A look at distance to the site's neighbours, change in volume per atom and maximum gap near the Fermi level in arsenic-doped crystals

None of the values below were measured. The distance to the site's neighbours, change in volume per atom and maximum gap near the Fermi level of these 6 arsenic-doped crystals were calculated with r2SCAN in the unnamed code.

| crystal | crystal structure | defect | mean distance to neighbours (Å) | change in volume (%) | max. gap near the Fermi level (eV) |
|---|---|---|---|---|---|
| SnS | Pnma | As-doped, cell of 32 atoms | 2.72 | -0.762 | 0.8 |
| Ca3GeO | Pm-3m | As-doped, cell of 40 atoms | 3.35 | -0.395 | 0.3 |
| AlSb | zinc blende | As-doped, cell of 54 atoms | 2.79 | 0.506 | 0.6 |
| Ga7InP8 | I-4m2 | As-doped, cell of 32 atoms | 2.45 | 0.706 | 1.7 |
| HgTe | zinc blende | As-doped, cell of 32 atoms | 2.83 | 0.760 | 0.3 |
| SnO2 | Pbcn | As-doped, cell of 24 atoms | 2.29 | 8.859 | 0.6 |

Looking at distance to the site's neighbours alone, As-doped Ca3GeO leads with 3.35 Å, and As-doped SnO2 trails with 2.29 Å. By and large, the larger the distance to the site's neighbours, the smaller the maximum gap near the Fermi level. As-doped SnS and As-doped SnO2 go against this tendency. As-doped SnS has the larger distance to the site's neighbours (2.72 Å against 2.29 Å), yet its maximum gap near the Fermi level is larger than that of As-doped SnO2: 0.8 eV compared with 0.6 eV.